Ionisation energy and electron affinity for a set of sheets that contain tin

Listed below are the calculated ionisation energy and electron affinity of 11 sheets that contain tin. The calculations were done with PBE in SIESTA.

| crystal | ionisation energy (eV) | electron affinity (eV) |
|---|---|---|
| NiSnO2 | 3.78 | 3.8 |
| PtSnTe4 | 4.83 | 4.8 |
| TiSnTeSe2S | 5.58 | 5.5 |
| ZrHfSnSe6 | 5.83 | 5.7 |
| SnI2 | 5.89 | 3.7 |
| HfSn3Se8 | 6.08 | 5.8 |
| ZrSnS4 | 6.49 | 6.3 |
| TiSnS4 | 6.52 | 6.3 |
| ZrHfSn4S12 | 6.62 | 5.6 |
| HfSnS4 | 6.62 | 6.3 |
| ZrSn3S8 | 6.69 | 6.0 |

The highest ionisation energy in the table belongs to ZrSn3S8, with 6.69 eV, and the lowest ionisation energy to NiSnO2, with 3.78 eV. Looking down the table, one sees that the electron affinity mostly follows the ionisation energy: crystals with a higher ionisation energy usually have a larger electron affinity. A comparison of ZrHfSn4S12 with ZrSnS4 runs against this tendency: ZrHfSn4S12 has a higher ionisation energy (6.62 eV against 6.49 eV), and yet its electron affinity, 5.6 eV, is smaller than the 6.3 eV of ZrSnS4. Averaged over the 6 crystals that contain sulfur, the ionisation energy is 6.42 eV. For the others, the mean is 5.28 eV.